Films that contain gold compared by electron affinity and ionisation energy

Using PBE in SIESTA 5.4.2, we computed the electron affinity and ionisation energy of 7 films that contain gold. The table summarizes what came out. Before these calculations, all structures had been relaxed with PBEsol.

```
crystal            crystal structure   film  electron affinity (eV)  ionisation energy (eV)
YAuPb(110)              half-Heusler  4.8 Å                     3.1                    3.57
LuAuSn(110)             half-Heusler  4.6 Å                     3.2                    3.58
MgTiAu2Ge2(11-20)                R3m  6.4 Å                     4.2                    4.28
InAuSb2(11-20)                  P3m1  6.4 Å                     4.4                    4.56
AlAuO2(11-20)                   R-3m  4.3 Å                     3.8                    4.71
InAuSe2(11-20)                   R3m  8.6 Å                     4.2                    5.29
Au2O3(010)                      Fdd2  6.4 Å                     6.2                    6.34
```

The table shows a positive tendency between electron affinity and ionisation energy. A larger electron affinity mostly comes with a higher ionisation energy. When MgTiAu2Ge2(11-20) and AlAuO2(11-20) are compared, the tendency is reversed: MgTiAu2Ge2(11-20) has the larger electron affinity, 4.2 eV against 3.8 eV, yet its ionisation energy is lower, 4.28 eV against 4.71 eV. The highest ionisation energy in the table belongs to Au2O3(010), and the lowest ionisation energy belongs to YAuPb(110).